**The minimum direct gap and electron affinity of films with (10-10) faces**

The following table presents calculated values of the minimum direct gap and electron affinity for 15 films with (10-10) faces. The calculations were performed in Quantum ESPRESSO with PBEsol.

\begin{tabular}{lrrrr}
\hline
crystal & crystal structure & film & minimum direct gap (eV) & electron affinity (eV) \\
\hline
CdSe(10-10) & wurtzite & 18.7 Å & 0.90 & 4.8 \\
Cd3Te2S(10-10) & – & 12 Å, S at the surface & 1.00 & 4.5 \\
Cd3TeSe2(10-10) & P6\_3mc & 11.4 Å & 0.86 & 4.4 \\
CdPbS2(10-10) & R-3m & 6.9 Å & 1.34 & 4.3 \\
Mg2ZnO3(10-10) & – & 10 Å, Mg at the surface & 0.17 & 3.9 \\
Si(10-10) & P6\_3/mmc & 9.9 Å, H-capped & 0.70 & 3.8 \\
ZnS(10-10) & wurtzite & 16.4 Å & 2.21 & 3.8 \\
ScAl2GaO6(10-10) & P-3m1 & 10.9 Å & 2.45 & 3.7 \\
MgTe(10-10) & wurtzite & 11.9 Å & 2.45 & 3.4 \\
ScIn3N4(10-10) & – & 12 Å, Sc at the surface & 0.71 & 2.9 \\
MgO(10-10) & wurtzite & 8.6 Å & 3.03 & 2.6 \\
SiC(10-10) & wurtzite & 13.3 Å, H-capped & 2.84 & 2.5 \\
YF3(10-10) & P-3m1 & 6.8 Å & 7.33 & 1.8 \\
Cs3BrCl2(10-10) & P-3m1 & 8.6 Å & 3.62 & 1.6 \\
BaCa2F6(10-10) & P-3m1 & 7.0 Å & 5.99 & 1.4 \\
\hline
\end{tabular}

The largest minimum direct gap in the table belongs to YF3(10-10), at 7.33 eV, while the smallest is that of Mg2ZnO3(10-10), at 0.17 eV. A tendency can be observed for the minimum direct gap to be smaller in crystals whose electron affinity is larger, though not without exceptions.

CdSe(10-10) departs from this tendency: its electron affinity is larger than that of Mg2ZnO3(10-10) (4.8 eV against 3.9 eV), yet its minimum direct gap is larger (0.90 eV against 0.17 eV). Separating the 4 crystals that contain cadmium from the remainder gives mean values of the minimum direct gap of 1.02 eV and 2.86 eV, respectively.